## Volume per atom, elastic constant C44 and Poisson's ratio of crystals of space group P3m1

The calculations used PBE in VASP and cover 10 crystals of space group P3m1. For each, the table gives the volume per atom, elastic constant C44 and Poisson's ratio.

| crystal | volume per atom (Å³) | C44 (GPa) | Poisson's ratio |
|---|---|---|---|
| Li3LaSbP | 20.465 | 31 | 0.2168 |
| Ga2AsP | 22.238 | 37 | 0.2304 |
| AlGa2AsP2 | 21.769 | 41 | 0.2363 |
| AlGa2N3 | 11.384 | 93 | 0.2483 |
| YScInN3 | 13.084 | 79 | 0.2622 |
| BaCd2TeC | 26.547 | 27 | 0.2910 |
| Zn5CdSe2S4 | 22.237 | 23 | 0.3090 |
| CdHg2Te3 | 36.704 | 11 | 0.3344 |
| Mg2Cd2TeS3 | 26.781 | 14 | 0.3449 |
| MgHgSe2 | 28.836 | 12 | 0.3518 |

A larger volume per atom generally goes with a lower elastic constant C44, although not in every case. A departure from this pattern appears for Ga2AsP and Li3LaSbP. The volume per atom is larger for Ga2AsP (22.238 Å³) than for Li3LaSbP (20.465 Å³), yet the elastic constant C44 is higher for Ga2AsP (37 GPa) than for Li3LaSbP (31 GPa). The highest elastic constant C44 in the table belongs to AlGa2N3, at 93 GPa, and the lowest elastic constant C44 to CdHg2Te3, at 11 GPa.